This section reports calculated values of the minimum direct gap, formation energy and mean nearest-neighbour distance for 14 crystals of 5 elements. All calculations were carried out in VASP 6.6.1 at the r2SCAN level.

```
crystal                 minimum direct gap (eV)  formation energy (eV/atom)  mean nearest-neighbour distance (Å)
SnP2H5CI3 (Amm2)                          1.540                       −0.02                               1.8480
Ag2HgSiTeSe3 (Cm)                         0.320                       −0.26                               2.4624
Na2HgSnSe3S (Cm)                          1.108                       −0.74                               2.6038
Li2ZnGeSe2S2 (Fmm2)                       1.714                       −0.96                               2.3285
BaNaZrBiO6 (P4/nmm)                       2.003                       −2.45                               2.2383
BaSrHfPbO6 (F-43m)                        3.002                       −2.82                               2.2437
LuTaSiGeO8 (I-4m2)                        4.014                       −2.92                               1.7651
RbBe2BO3F2 (R32)                          6.799                       −3.07                               1.6039
LaTiAlPbO6 (P4_2/mmc)                     2.620                       −3.09                               2.0813
SrMgHfTiO6 (F-43m)                        2.327                       −3.22                               2.1191
Ba2SrHf4PbO12 (I4/mmm)                    4.380                       −3.51                               2.2331
BaSrZrTiO6 (Pmm2)                         3.135                       −3.54                               2.1200
LuYTaNbO8 (P2)                            4.218                       −3.54                               1.9705
BaSrZrHfO6 (F-43m)                        3.991                       −3.68                               2.2438
```

Crystals with a larger minimum direct gap tend to have a lower formation energy, although the relation is not strict. The trend does not hold for all pairs. The minimum direct gap of RbBe2BO3F2 is larger than that of BaSrZrTiO6 (6.799 eV against 3.135 eV), but its formation energy is higher (−3.07 eV/atom against −3.54 eV/atom). LuTaSiGeO8 and SrMgHfTiO6 also depart from the tendency. The minimum direct gap of LuTaSiGeO8 is larger (4.014 eV compared with 2.327 eV), but its formation energy is higher, at −2.92 eV/atom against −3.22 eV/atom for SrMgHfTiO6.

Calculations of this kind do not show whether all of these crystals can be made. Some of them exist only on paper.